**Calculated density of states near the Fermi level, mean nearest-neighbour distance and work function for films that contain aluminium**

Below are the density of states near the Fermi level, mean nearest-neighbour distance and work function of 7 films that contain aluminium, all computed with PBEsol using VASP.

```json
[
  {"crystal": "AlCo2Ni(100)", "crystal structure": "I4/mmm", "film": "7.0 Å", "DOS within 0.2 eV of the Fermi level (states/eV per atom)": 1.297, "mean nearest-neighbour distance (Å)": 2.4052, "work function (eV)": 4.674},
  {"crystal": "MnAl2Co(110)", "crystal structure": "P4/mmm", "film": "4.0 Å", "DOS within 0.2 eV of the Fermi level (states/eV per atom)": 0.932, "mean nearest-neighbour distance (Å)": 2.4508, "work function (eV)": 4.702},
  {"crystal": "Al2CoNi(100)", "crystal structure": "P2_1", "film": "4.6 Å", "DOS within 0.2 eV of the Fermi level (states/eV per atom)": 0.834, "mean nearest-neighbour distance (Å)": 2.3411, "work function (eV)": 4.687},
  {"crystal": "MnAlCdCu(110)", "crystal structure": "P4mm", "film": "8.0 Å", "DOS within 0.2 eV of the Fermi level (states/eV per atom)": 0.569, "mean nearest-neighbour distance (Å)": 2.5643, "work function (eV)": 4.446},
  {"crystal": "Al6Ni(11-20)", "crystal structure": "R-3m", "film": "7.1 Å", "DOS within 0.2 eV of the Fermi level (states/eV per atom)": 0.462, "mean nearest-neighbour distance (Å)": 2.5950, "work function (eV)": 4.194},
  {"crystal": "Lu2Al2SiGe(100)", "crystal structure": "Imm2", "film": "7.9 Å", "DOS within 0.2 eV of the Fermi level (states/eV per atom)": 0.443, "mean nearest-neighbour distance (Å)": 2.5875, "work function (eV)": 3.719},
  {"crystal": "SrAl2Si2(10-11)", "crystal structure": "P-3m1", "film": "9.7 Å", "DOS within 0.2 eV of the Fermi level (states/eV per atom)": 0.065, "mean nearest-neighbour distance (Å)": 2.5967, "work function (eV)": 3.607}
]
```

- The largest work function belongs to MnAl2Co(110) at 4.702 eV, the smallest work function to SrAl2Si2(10-11) at 3.607 eV.
- A larger work function tends to go with a higher density of states near the Fermi level.
- MnAl2Co(110) goes against this: its work function is larger than that of AlCo2Ni(100) (4.702 eV against 4.674 eV), yet its density of states near the Fermi level is lower (0.932 states/eV per atom against 1.297 states/eV per atom).
- Crystals that contain cobalt (3 in the table) average 4.688 eV in work function, the rest 3.991 eV.